Crystals with the Heusler structure that contain aluminium compared by Fermi velocity and density of states near the Fermi level

Here are 11 crystals with the Heusler structure that contain aluminium. Their Fermi velocity and density of states near the Fermi level were calculated with PBE in SIESTA.

| crystal | mean Fermi velocity (×10⁵ m/s) | DOS within 0.2 eV of the Fermi level (states/eV per atom) |
|---|---|---|
| AlCu2Au | 12.6 | 0.3 |
| Al2RhIr | 4.4 | 0.3 |
| NbMn2Al | 2.3 | 0.8 |
| LiAl2Ni | 9.2 | 0.3 |
| LiAl2Co | 5.1 | 0.6 |
| AlRu2Mo | 2.3 | 1.0 |
| LiAl2Rh | 8.1 | 0.4 |
| Al2CuAg | 9.4 | 0.4 |
| Al2NiCu | 10.0 | 0.2 |
| LiAl2Ir | 7.7 | 0.4 |
| Mn2AlW | 2.4 | 0.7 |

The density of states near the Fermi level and the Fermi velocity tend to move in opposite directions: higher density of states near the Fermi level, lower Fermi velocity. Compare LiAl2Rh and Al2RhIr: the density of states near the Fermi level of LiAl2Rh is higher (0.4 states/eV per atom against 0.3 states/eV per atom), while its Fermi velocity is higher (8.1 ×10⁵ m/s against 4.4 ×10⁵ m/s). In the series LiAl2Co 5.1 ×10⁵ m/s, LiAl2Rh 8.1 ×10⁵ m/s, LiAl2Ir 7.7 ×10⁵ m/s, the Fermi velocity neither rises nor falls all the way. Averaged over the 3 crystals that contain copper, the Fermi velocity is 10.7 ×10⁵ m/s, against 5.2 ×10⁵ m/s for the rest.